# Band gap and density of crystals that contain yttrium

The table lists band gap and density for 8 crystals that contain yttrium. All values were calculated with PBEsol in VASP 6.6.1.

| crystal | band gap (eV) | density (g/cm³) |
|---|---|---|
| Y3In2N5 (Immm) | 0.88 | 6.87 |
| Y3SbP2 (Immm) | 0.00 | 5.16 |
| Sr2YVO6 (Fm-3m) | 1.39 | 5.16 |
| YTiGe (P4/nmm) | 0.00 | 5.70 |
| LaYO3 (cubic perovskite) | 2.04 | 5.89 |
| YAl3Ni2 (P6/mmm) | 0.00 | 5.13 |
| Y2SnPbO6 (R-3) | 3.19 | 6.52 |
| La2Y2Si3 (P-6m2) | 0.00 | 4.21 |

Where the density is higher, the band gap is usually larger as well. The trend is not followed by Y3In2N5 and LaYO3. The density of Y3In2N5 is higher (6.87 g/cm³, against 5.89 g/cm³ for LaYO3), while the band gap of Y3In2N5, at 0.88 eV, is smaller than the 2.04 eV of LaYO3. The 3 crystals that contain oxygen have a mean band gap of 2.21 eV, the others a mean of 0.18 eV. The density of Sr2YVO6 (5.16 g/cm³) is close to that of YAl3Ni2 (5.13 g/cm³). Their band gap, however, is 1.39 eV and 0.00 eV respectively. PBEsol usually gives band gaps smaller than those measured.